# Table of calculated surface energy, mean nearest-neighbour distance and work function for films with (100) faces that contain oxygen

The table below lists the surface energy, mean nearest-neighbour distance and work function of 10 films with (100) faces that contain oxygen, calculated at the PBEsol level with Quantum ESPRESSO 7.5.

\begin{tabular}{lrrrrr}
\hline
crystal & crystal structure & film & surface energy (J/m²) & mean nearest-neighbour distance (Å) & work function (eV) \\
\hline
TiO(100) & C2/m & 12.3 Å & 2.29 & 2.0206 & 3.25 \\
IrO2(100) & rutile & 11.2 Å & 2.26 & 1.9514 & 6.08 \\
RuO2(100) & rutile & 11.2 Å & 1.66 & 1.9179 & 5.67 \\
HfWO4(100) & Pmmm & 7.6 Å & 1.60 & 1.9484 & 3.53 \\
TiRuO4(100) & Cmmm & 9.7 Å & 1.17 & 1.9011 & 5.80 \\
BaSrRuO4(100) & I4mm & 9.7 Å & 1.10 & 2.1502 & 3.04 \\
TaNb3O8(100) & Cmmm & 10.4 Å & 0.97 & 1.9533 & 3.86 \\
Sr4Sb2O(100) & I4/mmm & 12.3 Å & 0.82 & 2.8134 & 2.97 \\
NbVO4(100) & I-4m2 & 7.7 Å & 0.77 & 1.8989 & 4.41 \\
TiNbO4(100) & Cmmm & 6.6 Å & 0.64 & 1.8959 & 4.69 \\
\hline
\end{tabular}

In general, a larger mean nearest-neighbour distance goes along with a smaller work function in this set. Not all pairs follow the trend. For IrO2(100), the mean nearest-neighbour distance is larger than for NbVO4(100) (1.9514 Å against 1.8989 Å), while the work function of IrO2(100) (6.08 eV) is larger than that of NbVO4(100) (4.41 eV). A further exception concerns TiRuO4(100) and TiNbO4(100): although TiRuO4(100) has the larger mean nearest-neighbour distance (1.9011 Å against 1.8959 Å), its work function of 5.80 eV is larger than the 4.69 eV found for TiNbO4(100).